# Crystals of space group C2/m that contain oxygen: maximum zone-centre phonon frequency without LO shift, Young's modulus and longitudinal speed of sound

The following table gives the maximum zone-centre phonon frequency without LO shift, Young's modulus and longitudinal speed of sound of 10 crystals of space group C2/m that contain oxygen, as calculated with SevenNet-0 in SevenNet.

```
crystal     max. phonon at Γ, no LO shift (cm⁻¹)  Young's modulus (GPa)  longitudinal speed of sound (km/s)
NaBiO3                                       529                  62.83                               3.788
SnPb2O6                                      561                  93.88                               3.849
In4SiO8                                      882                 117.39                               5.293
GdGaO3                                       639                 109.41                               5.421
AlGa2Cu3O6                                   679                 144.44                               6.329
TaNbRuO6                                     725                 168.50                               6.401
Mg2V2O7                                      910                  91.85                               6.716
Mg5Cd2O7                                     548                 171.03                               6.801
Zr3Hf2O10                                    627                 257.96                               6.808
Hf2SiGeO8                                    804                 292.10                               7.078
```

Crystals with a higher Young's modulus generally also had a higher longitudinal speed of sound. This did not hold for In4SiO8 and Mg2V2O7. The Young's modulus of In4SiO8, 117.39 GPa, exceeded that of Mg2V2O7, 91.85 GPa, but the longitudinal speed of sound of In4SiO8 was lower, at 5.293 km/s against 6.716 km/s. The longitudinal speed of sound ranged from 3.788 km/s for NaBiO3 to 7.078 km/s for Hf2SiGeO8. The calculations gave no indication of whether every crystal considered could be synthesized. Some were known only as hypothetical structures.